**The birefringence, lattice parameter c and longitudinal speed of sound of crystals of space group P4/mmm that contain fluorine**

This table brings together 7 crystals of space group P4/mmm that contain fluorine and reports their birefringence, lattice parameter c and longitudinal speed of sound, which we compute with PBE in VASP 6.6.1.

```
crystal,"birefringence, extraordinary less ordinary index",c (Å),longitudinal speed of sound (km/s)
K2ClF,-0.0103,6.0175,4.2
CaPbF4,-0.0180,5.8346,4.4
CdPbF4,0.0141,5.8215,3.9
BaSrF4,0.0033,6.1147,4.6
Li2ClF,-0.0347,4.6397,6.0
Ag2ClF,0.0671,5.1259,3.0
SrCdF4,-0.0095,5.6940,4.6
```

The longitudinal speed of sound ranges from 3.0 km/s for Ag2ClF to 6.0 km/s for Li2ClF. A higher longitudinal speed of sound usually goes with a lower birefringence, although the trend is not strict. One exception involves BaSrF4 and K2ClF. Although BaSrF4 has the higher longitudinal speed of sound, with 4.6 km/s against 4.2 km/s, its birefringence of 0.0033 is higher than that of K2ClF, -0.0103.